### Crystals that contain germanium: calculated volume per atom and minimum optical phonon frequency

The table lists the volume per atom and minimum optical phonon frequency of 8 crystals that contain germanium, calculated with LDA in GPAW 26.7.0.

\begin{tabular}{lrr}
\hline
crystal & volume per atom (Å³) & min. optical phonon at Γ (cm⁻¹) \\
\hline
Co4Si3Ge (R3) & 10.690 & 186 \\
CaYGeH (P-6m2) & 20.844 & -99 \\
Si3Ge (Pmn2\_1) & 20.330 & 94 \\
Si2GeSn (Pmm2) & 23.363 & 76 \\
Ge7Sn (P3m1) & 23.604 & 40 \\
ZrHfGe2 (P4/mmm) & 19.071 & 86 \\
Ge3N4 (P6\_3/m) & 12.266 & 106 \\
SiGe (Pmm2) & 20.940 & 72 \\
\hline
\end{tabular}

As a tendency, the minimum optical phonon frequency and the volume per atom move in opposite directions. The tendency does not hold for Si2GeSn and CaYGeH. Although Si2GeSn has a higher minimum optical phonon frequency, 76 cm⁻¹ against -99 cm⁻¹, its volume per atom of 23.363 Å³ is larger than the 20.844 Å³ of CaYGeH. Among these crystals, the volume per atom is largest for Ge7Sn (23.604 Å³) and smallest for Co4Si3Ge (10.690 Å³).

Negative values in the phonon table denote imaginary frequencies. An imaginary frequency shows that the structure is not stable in this form.